**Calculated volume per atom and formation energy of crystals that contain ruthenium**

Here are 10 crystals that contain ruthenium with their volume per atom and formation energy. Every value was computed with PBE, and the runs were done in CP2K 2026.2.

| crystal | structure | volume per atom (Å³) | formation energy (eV/atom) |
|---|---|---|---|
| Ru2W | cubic Laves | 15.078 | 0.3768 |
| TiRu2MoSi2 | Pmc2_1 | 14.351 | -0.5769 |
| CoRu2Si6 | Immm | 14.152 | -0.3219 |
| Ni2PtRuSi4 | Pm | 13.498 | -0.5524 |
| Ti4NbRuC3N3 | Pm | 10.170 | -0.9393 |
| Pd2PtRuSi4 | Pm | 14.821 | -0.5827 |
| Co3Ru2Si10 | R-3m | 13.745 | -0.3232 |
| SrRuO3 | Pnma | 12.500 | -1.7682 |
| Co3Ru2Si10 | I4/mmm | 13.765 | -0.3092 |
| Al4NiIr2Ru | Pmmm | 13.272 | -0.8103 |

- There is a general tendency for a higher formation energy to come with a larger volume per atom, with some exceptions.
- Compare Pd2PtRuSi4 with Co3Ru2Si10 (R-3m): the volume per atom is larger for Pd2PtRuSi4 (14.821 Å³ against 13.745 Å³), while the formation energy is lower (-0.5827 eV/atom against -0.3232 eV/atom).
- Averaged over the 6 crystals that contain silicon, the volume per atom is 14.055 Å³. For the others it is 12.755 Å³.
- The volume per atom spans from 10.170 Å³ for Ti4NbRuC3N3 up to 15.078 Å³ for Ru2W.

PBE usually gives volumes slightly larger than measured, so densities come out slightly too low.